## Calculated electron affinity, band gap and ionisation energy of films that contain magnesium

The table below lists electron affinity, band gap and ionisation energy for 9 films that contain magnesium, all calculated with LDA in CP2K 2026.2. The geometries used here come from an earlier relaxation with r2SCAN.

| crystal | crystal structure | film | electron affinity (eV) | band gap (eV) | ionisation energy (eV) |
|---|---|---|---|---|---|
| MgTiO3(0001) | R-3 | 18.5 Å | 2.483 | 3.5 | 6.014 |
| Mg2PCl(11-20) | P-6m2 | 13.4 Å | 4.131 | 1.0 | 5.164 |
| MgTe(10-10) | wurtzite | 11.9 Å | 3.824 | 2.3 | 6.118 |
| Mg2Ge(111) | antifluorite | 7.4 Å | 2.732 | 0.7 | 3.451 |
| MgO(110) | rock salt | 19.3 Å | 2.867 | 2.0 | 4.917 |
| Mg3Se2S(11-20) | P3m1 | 4.1 Å | 3.552 | 2.7 | 6.285 |
| MgS2(11-20) | R-3m | 3.9 Å | 4.257 | 1.5 | 5.745 |
| MgInBr3(001) | Pnma | 22.7 Å | 4.074 | 2.0 | 6.079 |
| MgCdS2(11-20) | R3m | 4.1 Å | 3.866 | 2.7 | 6.563 |

In this set the band gap is largest for MgTiO3(0001) (3.5 eV) and smallest for Mg2Ge(111) (0.7 eV). In most cases, a crystal whose ionisation energy is higher also has a larger band gap.

Compared with MgTiO3(0001), MgTe(10-10) has a higher ionisation energy, 6.118 eV against 6.014 eV. Even so, its band gap of 2.3 eV is smaller than that of MgTiO3(0001), 3.5 eV. Similar ionisation energy does not imply similar band gap: MgTiO3(0001) (6.014 eV, 3.5 eV) and MgInBr3(001) (6.079 eV, 2.0 eV) show this.